The table lists the bulk modulus, effective electron mass and Debye temperature of 10 crystals of space group Pmn2_1. All values were calculated with PBEsol in GPAW 26.7.0.

| crystal | bulk modulus (GPa) | electron mass (mₑ) | elastic Debye temperature (K) |
|---|---|---|---|
| In2TeS | 30.45 | 0.18 | 192 |
| LiBiPCl | 30.85 | 0.13 | 222 |
| AlInSe2 | 32.86 | 0.21 | 233 |
| GaInSe2 | 35.15 | 0.22 | 226 |
| GaInSeS | 36.29 | 0.21 | 244 |
| CuBiPCl | 46.28 | 0.23 | 206 |
| Al2SbAs | 62.00 | 0.34 | 324 |
| RuTeSe | 134.22 | 0.75 | 371 |
| OsTeSe | 147.14 | 0.38 | 346 |
| RuAsP | 187.01 | 0.69 | 550 |

The range of the effective electron mass runs from 0.13 mₑ for LiBiPCl to 0.75 mₑ for RuTeSe. A higher bulk modulus usually means a larger effective electron mass in this table. The link is a tendency, not an exact one. LiBiPCl and In2TeS do not fit the tendency. LiBiPCl has a higher bulk modulus (30.85 GPa, against 30.45 GPa for In2TeS). Its effective electron mass is smaller all the same (0.13 mₑ, against 0.18 mₑ). The mean effective electron mass is 0.20 mₑ for the 4 crystals that contain indium. It is 0.42 mₑ for the others.